Here we look at 13 crystals that contain zirconium. Their minimum optical phonon frequency and volume per atom, given in the table, come from calculations with rigid-ion Morse carried out in LAMMPS. The mean atomic mass is simply obtained from the formula of each crystal, not from the calculations.

```
crystal            structure  mean atomic mass (u)  min. optical phonon at Γ (cm⁻¹)  volume per atom (Å³)
BaZrO3      cubic perovskite                 55.31                           134.58                  14.8
Ba2SrZr3O9              Cmmm                 52.00                            72.16                  14.6
Ba2ZrTiO6             P4/mmm                 50.97                           105.29                  13.8
Ba2ZrTiO6              Fm-3m                 50.97                           121.06                  13.7
BaZr2O5                 C2/m                 49.97                            43.48                  15.3
Sr3Zr2SnO9            P4/mmm                 47.20                            70.55                  14.1
BaSc2ZrO6              I-42m                 41.45                          −216.19                  13.0
ZrZn2GeO6                 R3                 39.06                           131.12                  10.5
Zr3Ti2O10             I4/mmm                 35.29                          −131.01                  10.6
SrZrAl2O6               Imm2                 32.88                          −177.51                  10.5
CaSc2ZrO6                 R3                 31.72                           210.79                  12.6
Mg2ZrO4                 Imma                 29.12                           139.12                  12.0
ZrSi2GeO8               P2/m                 29.00                          −154.46                   9.7
```

The minimum optical phonon frequency ranges from −216.19 cm⁻¹ for BaSc2ZrO6 up to 210.79 cm⁻¹ for CaSc2ZrO6. Sorting the crystals by minimum optical phonon frequency leaves the volume per atom scattered, so within this table the two are not clearly related.

When a phonon frequency in the table carries a minus sign, the mode is in fact imaginary. Such a mode indicates that the structure is unstable in the form considered here, and the entry should be read with that in mind. It should be kept in mind that such calculations cannot tell us whether every one of these crystals can be made. Some are known only on paper.